The table below lists the change in volume per atom and distance to the site's neighbours of 10 point defects in crystals that contain carbon. All values were calculated with PBEsol in VASP.

```json
[
  {"crystal": "TiNbAlC", "crystal structure": "P-3m1", "defect": "25% Zn", "change in volume (%)": -0.215, "mean distance to neighbours (Å)": 2.953},
  {"crystal": "Zr3CN", "crystal structure": "R3c", "defect": "P-doped, cell of 30 atoms", "change in volume (%)": 3.097, "mean distance to neighbours (Å)": 2.479},
  {"crystal": "Nb2CN", "crystal structure": "P-3m1", "defect": "Bi-doped, +2% biaxial strain in the (0001) plane, cell of 36 atoms", "change in volume (%)": 0.981, "mean distance to neighbours (Å)": 2.416},
  {"crystal": "Si4Ge3Sn2C3", "crystal structure": "Pmm2", "defect": "Al-doped, cell of 24 atoms", "change in volume (%)": 0.434, "mean distance to neighbours (Å)": 2.386},
  {"crystal": "NbSiC2", "crystal structure": "R3m", "defect": "Bi-doped, cell of 28 atoms", "change in volume (%)": 4.446, "mean distance to neighbours (Å)": 2.357},
  {"crystal": "Sc2BC2", "crystal structure": "I4/mmm", "defect": "Zr-doped, cell of 25 atoms", "change in volume (%)": 0.051, "mean distance to neighbours (Å)": 2.311},
  {"crystal": "ScTaC2", "crystal structure": "R-3m", "defect": "Nb-doped, cell of 28 atoms", "change in volume (%)": 0.021, "mean distance to neighbours (Å)": 2.217},
  {"crystal": "Ta2NbC3", "crystal structure": "P-6m2", "defect": "B-doped, cell of 36 atoms", "change in volume (%)": 0.540, "mean distance to neighbours (Å)": 2.194},
  {"crystal": "SiC", "crystal structure": "P6_3mc", "defect": "Ag-doped, cell of 32 atoms", "change in volume (%)": 2.340, "mean distance to neighbours (Å)": 2.128},
  {"crystal": "MoSiC2", "crystal structure": "P-4m2", "defect": "Ga-doped, cell of 32 atoms", "change in volume (%)": -0.303, "mean distance to neighbours (Å)": 2.050}
]
```

In the present set, the change in volume per atom offers no clear indication of the distance to the site's neighbours.